### Calculated minimum direct gap and electron affinity for films with (100) faces

The table below lists the minimum direct gap and electron affinity of 14 films with (100) faces, all calculated with HSE06@PBE in GPAW 26.7.0. We did not relax the structures in this step. They had already been relaxed with PBE.

| crystal | crystal structure | film | minimum direct gap (eV) | electron affinity (eV) |
|---|---|---|---|---|
| LiBeAs(100) | P4/nmm | 9.4 Å | 2.043 | 2.85 |
| ZrGeO4(100) | I-4m2 | 7.7 Å | 4.660 | 3.56 |
| LiSiNO(100) | Pca2_1 | 5.2 Å | 4.745 | 2.01 |
| Si(100) | C2/m | 10.4 Å, H-capped | 1.786 | 3.46 |
| CsLiTeO4(100) | I-4 | 9.1 Å | 4.477 | 3.65 |
| Al5As2P3(100) | Imm2 | 5.9 Å | 1.192 | 4.92 |
| Mg3ZnO4(100) | I4/mmm | 10.7 Å | 4.517 | 2.19 |
| CsLiBr2(100) | P4/nmm | 10.5 Å | 5.361 | 1.53 |
| Mg2ZnO3(100) | C2/m | 12.8 Å | 4.219 | 2.43 |
| Si4GeSn(100) | Imm2 | 8.1 Å, H-capped | 1.575 | 3.24 |
| BaClF(100) | P4/nmm | 6.6 Å | 5.985 | 1.03 |
| Na4ZrCO6(100) | C2 | 9.3 Å | 4.524 | 1.28 |
| GaTlTeSe(100) | P4/mbm | 4.2 Å | 1.566 | 4.31 |
| ZrO2(100) | P4_2/nmc | 9.0 Å | 4.920 | 1.52 |

The electron affinity ranges from 1.03 eV for BaClF(100) up to 4.92 eV for Al5As2P3(100). Crystals with a larger electron affinity mostly have a smaller minimum direct gap. This does not hold for ZrGeO4(100) and Mg2ZnO3(100), though: the electron affinity of ZrGeO4(100) is larger (3.56 eV compared with 2.43 eV), yet its minimum direct gap is larger than that of Mg2ZnO3(100) (4.660 eV compared with 4.219 eV).